**The band gap and effective electron mass of crystals that contain niobium**

The entries of the following table give the band gap and effective electron mass of 7 crystals that contain niobium, as computed with revTPSS in VASP. Before these calculations, the structures were relaxed with a different method, r2SCAN. The mean atomic mass given in the table is not a calculated result but follows directly from the chemical formula.

| crystal | structure | band gap (eV) | mean atomic mass (u) | electron mass (mₑ) |
|---|---|---|---|---|
| Ba3Nb2SnO9 | P6_3/mmc | 1.805 | 57.4 | 1.12 |
| Rb3NbO8 | I-42m | 2.983 | 39.8 | 2.25 |
| YNbSiGeO8 | I-4m2 | 2.916 | 34.2 | 2.39 |
| BaSrScNbO6 | R3 | 3.008 | 45.9 | 0.67 |
| BaScNbSnO6 | R3m | 2.088 | 49.0 | 0.93 |
| Sc2TaNbO8 | P2 | 3.779 | 41.0 | 2.05 |
| TaNb3N4 | Cm | 0.404 | 64.5 | 0.47 |

Sorting the crystals by band gap reveals a general tendency for the mean atomic mass to be lower where the band gap is larger. Comparing BaSrScNbO6 with YNbSiGeO8 shows a departure from the tendency: BaSrScNbO6 has the larger band gap (3.008 eV versus 2.916 eV) but the higher mean atomic mass (45.9 u versus 34.2 u). Averaged over the 3 crystals that contain scandium, the band gap is 2.958 eV, compared with 2.027 eV for the others.

Calculations of this kind do not show whether all of these crystals can actually be made, and some of them exist only on paper.